The table below lists the maximum gap near the Fermi level and defect formation energy of 8 point defects in crystals that contain cadmium. All values were calculated with LDA in VASP 6.6.1.

```
crystal       crystal structure                                             defect  max. gap near the Fermi level (eV)  defect formation energy (eV)
MgZn3Cd2O6                 P3m1         Zn vacancy (site 1 of 3), cell of 35 atoms                                 0.4                           6.0
MgZnCd4Se6                   Pm                   H interstitial, cell of 25 atoms                                 0.8                           1.8
ZnCd3Te4                  P-43m                Cd-on-Zn antisite, cell of 32 atoms                                 0.8                           0.1
CdSnO3                      R-3                       Sn vacancy, cell of 39 atoms                                 1.0                          11.6
Mg3Cd5Te6Se2                R3m        Se vacancy (next to 4 Cd), cell of 47 atoms                                 1.0                           2.7
Zn3BeCd4Te8                  Pm  Zn-on-Cd antisite (site 2 of 4), cell of 32 atoms                                 1.0                          -0.2
MgCdTe2                    P3m1                       Mg vacancy, cell of 35 atoms                                 1.2                           3.7
VCd2AsO7                     Cm          O vacancy (site 3 of 5), cell of 32 atoms                                 1.6                           4.6
```

Within this set of crystals, the maximum gap near the Fermi level and the defect formation energy showed no clear connection. Averaged over the 4 crystals that contain zinc, the maximum gap near the Fermi level was 0.8 eV, compared with 1.2 eV for the remaining crystals. The maximum gap near the Fermi level was largest for the O vacancy in VCd2AsO7, at 1.6 eV, and smallest for the Zn vacancy in MgZn3Cd2O6, at 0.4 eV. The defects were treated as neutral, and their energies referred to atoms exchanged with the pure elements.